# Table of densities for crystals of space group P4/mmm

Listed are 12 crystals of space group P4/mmm with their densities, as calculated by PBE in the unnamed code. Unlike the other values, the mean atomic mass was not calculated but taken from the formula.

```
crystal  density (g/cm³)  mean atomic mass (u)
Li                   0.6                     7
B6C                  2.6                    11
LiAl4O               1.2                    22
Al2Si2C              2.5                    24
ZrGaH4               5.0                    27
TiSi                 4.3                    38
SrCoN2               5.4                    44
Zn                   6.0                    65
Cu5Mo                5.1                    69
La2Y2O               6.0                    94
RbZnOs               4.6                   114
Ta5C                13.9                   153
```

Of the crystals listed, Ta5C has the highest density, at 13.9 g/cm³, and Li the lowest, at 0.6 g/cm³. On the whole, the mean atomic mass is higher where the density is higher, although the tendency is not strict. One departure from this is found for SrCoN2 compared with RbZnOs. The density is higher for SrCoN2 (5.4 g/cm³ against 4.6 g/cm³), but the mean atomic mass is lower (44 u against 114 u). The lower density of RbZnOs compared with SrCoN2 is explained by its larger volume per atom, 41.08 Å³ against 13.47 Å³. The higher mean atomic mass of RbZnOs is outweighed by this, as density is mean atomic mass over volume per atom.